Using SIESTA with vdW-DF-cx, the band gaps were calculated for 13 crystals of space group Pm that contain oxygen, and the results are collected in the table below. For the relaxation of the crystal structures, PBEsol was used, a different method from the one behind these values. It should be said that the mean atomic mass is taken from the formula and not from the calculations. It should be kept in mind that these calculations cannot tell whether every one of these crystals can be made. Some of them exist only on paper.

| crystal | mean atomic mass (u) | band gap (eV) |
|---|---|---|
| BaSrTi2O6 | 41.7 | 2.000 |
| Si2SnPbO8 | 42.5 | 0.657 |
| Ba2SrPb3O9 | 75.2 | 0.000 |
| La8SeS7O4 | 73.9 | 1.903 |
| ScAl2GaO6 | 26.5 | 3.410 |
| ZrHf2TiO8 | 52.0 | 3.077 |
| Be3CdO4 | 25.4 | 1.691 |
| Si2GeSnO8 | 31.3 | 2.107 |
| Ba2SrTi3O9 | 43.3 | 2.047 |
| HfSi2SnO8 | 40.1 | 2.193 |
| Al2GaInO6 | 33.5 | 2.437 |
| Si2SnCO8 | 26.2 | 0.000 |
| ScAl4Ga2InO12 | 30.0 | 2.882 |

ScAl2GaO6 and Si2SnCO8 have nearly the same mean atomic mass (26.5 u and 26.2 u), but their band gap is clearly different, 3.410 eV for ScAl2GaO6 and 0.000 eV for Si2SnCO8. In this table, there is no clear relation between the mean atomic mass and the band gap.